Below are formation energy, Debye temperature, longitudinal speed of sound and bulk modulus of 16 crystals of space group I4mm. All values come from PET-OMat-S calculations in UPET 0.3.1.

| crystal | formation energy (eV/atom) | elastic Debye temperature (K) | longitudinal speed of sound (km/s) | bulk modulus (GPa) |
|---|---|---|---|---|
| Ti2NbCN2 | -1.25 | 778.0 | 8.8 | 260.61 |
| TiTaVC3 | -0.67 | 706.2 | 7.8 | 276.05 |
| HfTi2C2N | -1.19 | 697.0 | 7.7 | 243.30 |
| Ti3CrMoN5 | -1.20 | 643.1 | 8.0 | 266.67 |
| VW2Si3Ge3 | -0.15 | 513.4 | 6.2 | 175.38 |
| NbW2Si3Ge3 | -0.18 | 497.4 | 6.1 | 172.91 |
| Al8CoPtRh4Ru2 | -0.92 | 480.6 | 6.2 | 187.47 |
| Ta4CrRu3N4 | -0.65 | 455.7 | 5.8 | 273.78 |
| VAlMo | -0.20 | 432.9 | 6.2 | 162.46 |
| Ta4SeS3N4 | -0.84 | 404.7 | 5.5 | 193.34 |
| CoNiIrSi6 | -0.44 | 375.6 | 5.8 | 155.26 |
| Ta4Se3SN4 | -0.77 | 367.2 | 5.1 | 176.43 |
| CaZn3Ga | -0.29 | 242.3 | 4.0 | 55.61 |
| SrZn3Ga | -0.29 | 223.9 | 3.6 | 45.66 |
| BaZn3Ga | -0.26 | 207.0 | 3.4 | 42.41 |
| BaCuSn3 | -0.40 | 173.7 | 3.2 | 46.81 |

The Debye temperature is highest for Ti2NbCN2, at 778.0 K, and lowest for BaCuSn3, at 173.7 K. A higher longitudinal speed of sound generally goes with a higher Debye temperature in this set.

VAlMo departs from this. Its longitudinal speed of sound is higher than that of NbW2Si3Ge3 (6.2 km/s against 6.1 km/s), yet its Debye temperature is lower (432.9 K against 497.4 K). Of the crystals listed, 4 contain titanium. Their mean Debye temperature is 706.1 K, compared with 364.5 K for the others. The series CaZn3Ga 242.3 K, SrZn3Ga 223.9 K, BaZn3Ga 207.0 K varies one element down a group, and the Debye temperature goes down with every step.